Values for densities of states near the Fermi level of 8 crystals of three elements come from PBEsol+SOC calculations run in VASP 6.6.1. All structures had been relaxed with r2SCAN before these runs. Mean atomic masses are from the formulas, not from the runs.

| crystal | structure | DOS within 0.2 eV of the Fermi level (states/eV per atom) | mean atomic mass (u) |
|---|---|---|---|
| SrCo2O3 | Cmmm | 0.9 | 42.25 |
| InCuSe2 | R-3m | 0.5 | 84.08 |
| BaPbO3 | cubic perovskite | 0.4 | 78.51 |
| MgSn2P2 | R-3m | 0.3 | 64.73 |
| MgSn2As2 | R-3m | 0.3 | 82.31 |
| BaNbO3 | cubic perovskite | 0.2 | 55.65 |
| Na6CdSn2 | C2/m | 0.2 | 54.20 |
| CdHgO2 | P4/nmm | 0.1 | 86.25 |

The highest density of states near the Fermi level belongs to SrCo2O3 (0.9 states/eV per atom) and the lowest to CdHgO2 (0.1 states/eV per atom). Sorting by the mean atomic mass does not sort the density of states near the Fermi level in any clear way.